## Band gap and surface energy of films that contain oxygen

For 10 films that contain oxygen, band gap and surface energy were calculated with PBE in Quantum ESPRESSO, and the table gives the results.

| crystal | crystal structure | film | band gap (eV) | surface energy (J/m²) |
|---|---|---|---|---|
| MgZrO3(11-20) | R3c | 10.7 Å | 3.75 | 1.408 |
| SiO2(001) | P4_12_12 | 12.4 Å | 3.73 | 1.889 |
| ScGaO3(11-20) | R3c | 7.8 Å | 2.72 | 1.271 |
| TiSnO4(100) | I-4m2 | 7.8 Å | 2.63 | 0.603 |
| ZrTiPb2O6(010) | Amm2 | 4.0 Å | 1.52 | 0.879 |
| ZnCdO2(010) | Pmc2_1 | 6.1 Å | 0.95 | 0.673 |
| NaAgO(110) | half-Heusler | 10.1 Å | 0.00 | 0.169 |
| CrO2(100) | P4_2/mnm | 6.7 Å | 0.00 | 0.937 |
| LiInO(110) | P4/mmm | 10.7 Å | 0.00 | 0.373 |
| MgPtO2(11-20) | R-3m | 5.9 Å | 0.00 | 0.918 |

Crystals with a higher surface energy mostly have a larger band gap as well. An exception is CrO2(100). Its surface energy, 0.937 J/m², is higher than that of TiSnO4(100), 0.603 J/m², but its band gap, 0.00 eV, is smaller than the 2.63 eV of TiSnO4(100).